Each row gives Poisson's ratio, shear modulus and transverse speed of sound for one of 7 crystals of three elements. The numbers were calculated with PET-OMAD-S, using UPET.

```
crystal    structure  Poisson's ratio  shear modulus (GPa)  transverse speed of sound (km/s)
Zr2TiN3         P2/m             0.27                  136                              4.45
Mg4SiGe       P4/mmm             0.20                   39                              3.88
AlIn3As4       P-43m             0.30                   27                              2.27
Ba3SrS4        Pm-3m             0.26                   26                              2.46
ZrTaV4    I2_12_12_1             0.43                   23                              1.63
ZrTaV4            Cm             0.43                   22                              1.61
Pb6Te5Se        C2/m             0.30                   20                              1.55
```

The highest transverse speed of sound in the table belongs to Zr2TiN3, at 4.45 km/s. The lowest belongs to Pb6Te5Se, at 1.55 km/s. A higher shear modulus mostly goes with a higher transverse speed of sound here. The tendency does not hold for AlIn3As4 compared with Ba3SrS4. AlIn3As4 has the higher shear modulus, 27 GPa against 26 GPa. Its transverse speed of sound of 2.27 km/s is still lower than the 2.46 km/s of Ba3SrS4.